Computed mean nearest-neighbour distance and density of selected crystals that contain iron

The table lists the mean nearest-neighbour distance and density of 11 crystals that contain iron, calculated with PBEsol in VASP. The mean atomic mass column is obtained from composition alone, not from the calculations. Calculations of this type do not determine synthesisability. Several of the crystals considered may exist only on paper.

```
crystal      structure  mean nearest-neighbour distance (Å)  density (g/cm³)  mean atomic mass (u)
FeCN2             Cmcm                                 1.45              4.1                  24.0
AlFe3B           Pm-3m                                 2.04              6.3                  41.1
FeAgAsCl           R3m                                 2.39              6.8                  68.5
CrFe            P4/mmm                                 2.42              8.2                  53.9
MnFe2Co5Pd4       Pmm2                                 2.51             10.0                  73.9
FeTe2             Pnnm                                 2.52              8.5                 103.7
Fe3Pd2Re3         Amm2                                 2.53             14.9                 117.4
FeW             P4/nmm                                 2.53             15.0                 119.8
FeCo2Pt3        P4/mmm                                 2.63             16.1                 126.5
MnFePd3Pt3        Amm2                                 2.71             14.8                 126.9
FeSnPb            Ima2                                 2.75             10.8                 127.3
```

- FeCo2Pt3 has the highest density in the table (16.1 g/cm³), and FeCN2 has the lowest density (4.1 g/cm³).
- The data show a general trend of mean nearest-neighbour distance rising with density.
- For FeW and FeSnPb the trend does not hold: FeW has the higher density (15.0 g/cm³, 10.8 g/cm³ for FeSnPb), and its mean nearest-neighbour distance of 2.53 Å is smaller than the 2.75 Å of FeSnPb.
- For the subset of 3 crystals that contain palladium, the mean density is 13.2 g/cm³. For the remaining crystals it is 9.5 g/cm³.